## Crystals of space group P2_13: volume per atom, formation energy and density

For 13 crystals of space group P2_13, the table gives the volume per atom, formation energy and density that VASP 6.6.1 yields at the LDA level. The mean atomic mass does not come from the calculations but follows from the formula.

```
crystal  volume per atom (Å³)  formation energy (eV/atom)  mean atomic mass (u)  density (g/cm³)
OsPb                     18.5                        1.04                   199             17.9
OsGe                     14.5                        0.07                   131             15.0
RhSn                     16.5                       -0.50                   111             11.1
BeAu                     12.4                       -0.21                   103             13.8
ZrTeO                    17.8                       -2.22                    78              7.3
PdSi                     13.8                       -0.45                    67              8.1
AlRu                     13.5                       -0.47                    64              7.9
ZrSO                     15.0                       -2.84                    46              5.1
CoSi                     10.4                       -0.77                    44              7.0
NiSi                     10.9                       -0.51                    43              6.6
FeSi                     10.5                       -0.71                    42              6.6
MnSi                     10.9                       -0.55                    42              6.3
CrSi                     11.6                       -0.33                    40              5.7
```

Where the mean atomic mass is higher, the volume per atom is usually larger too. One exception involves BeAu and ZrSO. The mean atomic mass of BeAu is higher (103 u against 46 u), but its volume per atom is smaller (12.4 Å³ against 15.0 Å³). For the 6 crystals that contain silicon, the mean volume per atom is 11.3 Å³, while the remaining crystals average 15.5 Å³. OsPb shows the largest volume per atom in the table (18.5 Å³), while CoSi shows the smallest (10.4 Å³).